Below are 7 crystals that contain iodine with their band gap, elastic constant C33 and elastic constant C44. All values were calculated in VASP 6.6.1 at the PBE+D3(BJ) level.

```
crystal    structure  band gap (eV)  C33 (GPa)  C44 (GPa)
SbI3           P-31m           1.74         17       4.01
Sn3PbI8        P-3m1           1.78         19       6.99
AsI3           P-31m           1.86         19       2.78
CdPbI4          P3m1           1.91         20       5.74
Sc2Te2ICl       P3m1           0.85         30       9.76
Be2SbI          P3m1           0.25         33      13.64
HfPI            P3m1           1.49         48      14.55
```

There is a general tendency here for a larger band gap to go with a lower elastic constant C44. Sn3PbI8 goes against this: its band gap is larger than that of SbI3 (1.78 eV against 1.74 eV), yet its elastic constant C44 of 6.99 GPa is higher than the 4.01 GPa of SbI3. Range of band gap: from 0.25 eV for Be2SbI up to 1.91 eV for CdPbI4.